The table below gives the maximum shift of a host atom and defect formation energy of 10 aluminium interstitials, calculated with PBEsol in Quantum ESPRESSO.

```
crystal    crystal structure                             defect  max. shift of a host atom (Å)  defect formation energy (eV)
Al4GeO8                 C2/m  Al interstitial, cell of 27 atoms                            1.9                          1.32
Zr4Al2CN               P-3m1  Al interstitial, cell of 33 atoms                            1.8                         -0.35
AlGaInN3                P3m1  Al interstitial, cell of 37 atoms                            1.8                          2.24
AlIn3O6                   R3  Al interstitial, cell of 41 atoms                            1.8                          1.49
AlIn2N3               Cmc2_1  Al interstitial, cell of 37 atoms                            1.1                          4.39
AlGaIn2N4                 Pm  Al interstitial, cell of 33 atoms                            1.0                          4.07
AlGaPN                  Pmm2  Al interstitial, cell of 33 atoms                            0.6                          1.71
ScAlN2                  P3m1  Al interstitial, cell of 37 atoms                            0.5                          4.98
Al2S3                   R-3c  Al interstitial, cell of 31 atoms                            0.4                          3.03
AlP              zinc blende  Al interstitial, cell of 33 atoms                            0.1                          4.72
```

The defect formation energy ranges from -0.35 eV for the Al interstitial in Zr4Al2CN up to 4.98 eV for the Al interstitial in ScAlN2. Taken as a whole, the table suggests that a lower defect formation energy usually accompanies a larger maximum shift of a host atom. One departure from the trend involves the Al interstitial in AlIn2N3 and the Al interstitial in AlGaPN. The maximum shift of a host atom is 1.1 Å for the Al interstitial in AlIn2N3 and 0.6 Å for the Al interstitial in AlGaPN, whereas the defect formation energy is 4.39 eV and 1.71 eV respectively, so the defect formation energy of the Al interstitial in AlIn2N3 is higher despite its larger maximum shift of a host atom.

Energies are quoted for neutral defects and refer to atoms being exchanged with the pure elements.